For 7 crystals that contain oxygen, density, Young's modulus and elastic constant C44 were calculated with CHGNet 0.3.0 in the chgnet package and are given in the table. Mean atomic masses were taken from the formulas and were not a result of the calculations.

| crystal | structure | density (g/cm³) | mean atomic mass (u) | Young's modulus (GPa) | C44 (GPa) |
|---|---|---|---|---|---|
| BaIrO3 | cubic perovskite | 9.2 | 75.5 | 104 | 47.3 |
| Cu2O | Pn-3m | 6.1 | 47.7 | 5 | 0.7 |
| HgO | rock salt | 11.9 | 108.3 | 19 | 16.8 |
| La2TiNiO6 | P4/mmm | 6.5 | 48.0 | 143 | 28.6 |
| GeO2 | rutile | 5.9 | 34.9 | 252 | 112.0 |
| ScMn2BiO6 | R3 | 6.2 | 46.0 | 99 | 36.2 |
| CO2 | P4_12_12 | 3.1 | 14.7 | 219 | 127.0 |

A tendency showed between elastic constant C44 and Young's modulus: the two mostly rose together. BaIrO3 and La2TiNiO6 did not fit the tendency. BaIrO3 had the higher elastic constant C44, 47.3 GPa against 28.6 GPa, and still the lower Young's modulus, 104 GPa against 143 GPa. The highest elastic constant C44 was found for CO2, at 127.0 GPa. The lowest elastic constant C44 was that of Cu2O, at 0.7 GPa.